**The volumes per atom of crystals of space group I-4m2 that contain tellurium from calculation**

We start with 18 crystals of space group I-4m2 that contain tellurium. Their volumes per atom were calculated with PBEsol in VASP, and the table shows the results. Unlike the other columns, the mean atomic mass needs no calculation of this kind, since it is fixed by the formula.

| crystal | volume per atom (Å³) | mean atomic mass (u) |
|---|---|---|
| Zn3TeS2 | 21.92 | 64.6 |
| Sc2GeTe2S2 | 23.65 | 68.8 |
| ZrTeO | 21.54 | 78.3 |
| Cd5TeS4 | 26.50 | 81.8 |
| MgCd2Te2S | 30.53 | 89.4 |
| In2CuAsTe2 | 29.19 | 103.9 |
| Zn2CdTe3 | 29.95 | 104.3 |
| Cd3Te2Se | 32.14 | 111.9 |
| TlFeNiTe2 | 22.31 | 114.8 |
| NaLiBi2Te4 | 30.23 | 119.8 |
| NaTlTe2 | 30.48 | 120.6 |
| In2SnTe4 | 31.16 | 122.7 |
| Pb5TeS4 | 36.94 | 129.2 |
| Cd3Hg2Te5 | 34.40 | 137.6 |
| GeBi2Te4 | 32.39 | 143.0 |
| CdHg2Te3 | 34.51 | 149.4 |
| SnBi2Te4 | 34.17 | 149.6 |
| PbBi2Te4 | 35.17 | 162.2 |

The volume per atom is largest for Pb5TeS4 (36.94 Å³) and smallest for ZrTeO (21.54 Å³). As a rule, though not without exceptions, the crystals whose volume per atom is larger also have a higher mean atomic mass. One exception is worth pointing out: MgCd2Te2S has a larger volume per atom than TlFeNiTe2 (30.53 Å³ against 22.31 Å³), but its mean atomic mass is lower, 89.4 u compared with 114.8 u. For GeBi2Te4 32.39 Å³, SnBi2Te4 34.17 Å³, PbBi2Te4 35.17 Å³, where one element is replaced by the next one down the same group, the volume per atom goes up at each step.